# Computed mean nearest-neighbour distance and density: crystals that contain aluminium

The table lists the mean nearest-neighbour distance and density of 12 crystals that contain aluminium, as calculated with EAM in LAMMPS. The mean atomic mass is derived from the formula of each crystal rather than calculated.

```
crystal       structure  mean nearest-neighbour distance (Å)  density (g/cm³)  mean atomic mass (u)
Al7Cu              R-3m                               2.7834            3.261                  31.6
Al2Cu            P4/mmm                               2.5618            3.769                  39.2
Al3Ag              Pmmm                               2.8516            4.701                  47.2
Al3Ag              P2/c                               2.8563            4.702                  47.2
Al3Ag              Cmmm                               2.8525            4.706                  47.2
Al2Cu         CdI2 type                               2.5687            4.720                  39.2
AlCu               Imma                               2.7342            5.183                  45.3
Al6CoNi5           P2/m                               2.4408            6.232                  42.9
Al4CuPt            I422                               2.6107            6.265                  61.1
AlAg             P4/mmm                               2.8586            6.678                  67.4
Al2Co3Ni2Cu3         Pm                               2.5143            7.348                  53.9
AlNi6Cu          P4/mmm                               2.5094            7.976                  55.3
```

A tendency can be seen for the density to be higher in crystals whose mean atomic mass is higher. This does not hold for every pair. Al3Ag (Pmmm) has a higher mean atomic mass than Al2Cu (CdI2 type) (47.2 u against 39.2 u), but a lower density (4.701 g/cm³ against 4.720 g/cm³). For the densities on this page, the mean atomic mass (in u) is divided by the volume per atom (in Å³), and the result is multiplied by 1.6605 to express it in g/cm³. The mean density is 7.185 g/cm³ for the 3 crystals that contain nickel and 4.887 g/cm³ for all others.